Properties of crystals that contain zirconium: formation energy, volume per atom and density of states near the Fermi level

This table collects calculated formation energy, volume per atom and density of states near the Fermi level for 9 crystals that contain zirconium. All values come from PW91 calculations carried out in SIESTA.

| crystal | structure | formation energy (eV/atom) | volume per atom (Å³) | DOS within 0.2 eV of the Fermi level (states/eV per atom) |
|---|---|---|---|---|
| LaZrCoAu | Amm2 | -0.286 | 21.521 | 0.88 |
| Li5Zr2 | R-3m | 0.360 | 19.765 | 0.75 |
| ZrHfNiP | P2_1/m | -0.988 | 16.580 | 0.72 |
| ZrCoNi2Si4 | Pm | -0.444 | 13.585 | 0.49 |
| ZrHf2CN2 | Imm2 | -1.724 | 12.228 | 0.27 |
| ZrNbN2 | R-3m | -1.636 | 11.500 | 0.37 |
| Zr2TiN3 | I4/mmm | -1.971 | 11.489 | 0.38 |
| ZrRuN2 | P-6m2 | -0.434 | 11.271 | 0.72 |
| ZrTiN2 | P-6m2 | -1.880 | 10.960 | 0.30 |

As a rule, though not without exceptions, the crystals whose density of states near the Fermi level is higher also have the higher formation energy. The tendency does not hold for Zr2TiN3 and ZrHf2CN2. With a density of states near the Fermi level of 0.38 states/eV per atom, Zr2TiN3 exceeds ZrHf2CN2 (0.27 states/eV per atom), while its formation energy of -1.971 eV/atom is lower than the -1.724 eV/atom of ZrHf2CN2. Of the crystals listed, LaZrCoAu has the highest density of states near the Fermi level, at 0.88 states/eV per atom, and ZrHf2CN2 the lowest, at 0.27 states/eV per atom.

Densities from PW91 are usually slightly too low, as the volumes it gives are a little larger than measured.